For this part of the report we calculated the density and formation energy of 18 crystals of three elements using LDA in VASP, and the results are collected in the table.

| crystal | density (g/cm³) | formation energy (eV/atom) |
|---|---|---|
| Hf3SnO8 (P-4m2) | 10.1 | −3.4638 |
| Al4Pt3Rh (R3) | 11.8 | −1.0383 |
| K2PtSe2 (Immm) | 5.7 | −0.9325 |
| HfOsSi (P-62m) | 14.5 | −0.8872 |
| SrAgAs (P6_3/mmc) | 6.4 | −0.8282 |
| Sc2GeTe4 (I-4m2) | 5.8 | −0.8224 |
| Ti3VSi8 (Amm2) | 4.3 | −0.5959 |
| Ti7TaSi8 (Pmmm) | 5.5 | −0.5818 |
| Sr3LaSi8 (C222) | 4.1 | −0.5319 |
| Pb3TeSe2 (P2/m) | 8.5 | −0.4683 |
| TiMoC (I4_1md) | 7.0 | −0.4429 |
| Ti2CuIr (P2_1/m) | 10.4 | −0.3712 |
| CoNi3Ge8 (P4/mmm) | 7.7 | −0.2451 |
| Cu3Pd3Sb2 (Pmm2) | 10.6 | −0.2091 |
| MnGa2Ni (Heusler) | 9.1 | −0.2082 |
| ZnHg4Te5 (Imm2) | 7.8 | −0.1835 |
| BeGeAs2 (R3m) | 5.0 | −0.1103 |
| Ta3Si5C8 (P-4) | 7.0 | 0.1417 |

Looking at the formation energy, the two ends are Ta3Si5C8 (0.1417 eV/atom) and Hf3SnO8 (−3.4638 eV/atom). For these crystals, the formation energy does not follow the density in any obvious way.